### Volume per atom and density in crystals of three elements, calculated values

PBE calculations in VASP supply the volume per atom and density for the 12 crystals of three elements of this table. Mean atomic masses come from the chemical formulas, not from the calculations.

```
crystal,volume per atom (Å³),density (g/cm³),mean atomic mass (u)
Mg2CdO3 (P6/mmm),11.8,4.9,34.8
Ca2BO6 (Fm-3m),10.8,3.2,20.8
Sb2P3H (I4/mmm),22.7,4.1,56.2
BiTe2N (I4/mmm),25.0,7.9,119.5
KGe3Pb (P6_3/mmc),30.2,5.1,92.8
CaZr2N2 (P-4m2),20.2,4.1,50.1
CaBe2O3 (R-3m),15.5,1.9,17.7
Mg3ZnTe4 (P3m1),33.2,4.0,81.1
PdPt2Se6 (R-3),25.4,7.1,107.8
GaInO (R3m),19.0,5.8,66.8
B2AsH2 (Fmmm),8.7,3.8,19.7
TiBrF3 (P6_3mc),18.6,3.3,37.0
```

The largest volume per atom is found for Mg3ZnTe4 and the smallest for B2AsH2, with 33.2 Å³ and 8.7 Å³. In most cases, a crystal with a higher mean atomic mass also has a larger volume per atom. BiTe2N runs against this: its mean atomic mass is higher than that of Mg3ZnTe4 (119.5 u against 81.1 u), yet its volume per atom is smaller (25.0 Å³ against 33.2 Å³).